# Calculated maximum atomic spin moment, volume per atom and formation energy of crystals of three elements

For 12 crystals of three elements, the maximum atomic spin moment, volume per atom and formation energy were calculated with PBE+U using VASP and are given below. Unlike the other columns, the mean atomic mass requires no calculation beyond the formula.

\begin{tabular}{lrrrr}
\hline
crystal & mean atomic mass (u) & max. spin moment of an atom (μB) & volume per atom (Å³) & formation energy (eV/atom) \\
\hline
Zr3MnO8 (Fmm2) & 38 & 3.2 & 11.16 & -3.31 \\
Ca2Mn2O5 (Pbam) & 30 & 3.8 & 12.07 & -2.59 \\
Ta2Co3O8 (P-1) & 51 & 2.7 & 11.44 & -2.41 \\
KCo3F10 (Pma2) & 29 & 3.2 & 12.56 & -2.29 \\
Cr2Ge2O7 (C2/m) & 33 & 2.9 & 11.95 & -2.14 \\
Eu2CdAs2 (Cmc2\_1) & 113 & 6.7 & 28.69 & -0.96 \\
Eu2Mn12P7 (P-6) & 56 & 6.6 & 13.18 & -0.57 \\
Eu3BePd8 (P6\_3/mmc) & 110 & 6.7 & 19.12 & -0.54 \\
EuNi3Ge2 (P6/mmm) & 79 & 6.7 & 15.88 & -0.40 \\
Gd2MgAl3 (P6\_3/mmc) & 70 & 7.1 & 21.96 & -0.39 \\
Eu2CuAg11 (Pmc2\_1) & 111 & 6.7 & 20.88 & -0.11 \\
Eu4Fe3B6 (R-3m) & 65 & 6.8 & 14.66 & -0.08 \\
\hline
\end{tabular}

As a tendency, the maximum atomic spin moment is larger for the crystals with a larger volume per atom. Eu2CdAs2 and Eu4Fe3B6 run against this tendency. The volume per atom is 28.69 Å³ for Eu2CdAs2 and 14.66 Å³ for Eu4Fe3B6, but the maximum atomic spin moment of Eu2CdAs2, 6.7 μB, is smaller than that of Eu4Fe3B6, 6.8 μB. The maximum atomic spin moment ranges from 2.7 μB for Ta2Co3O8 to 7.1 μB for Gd2MgAl3.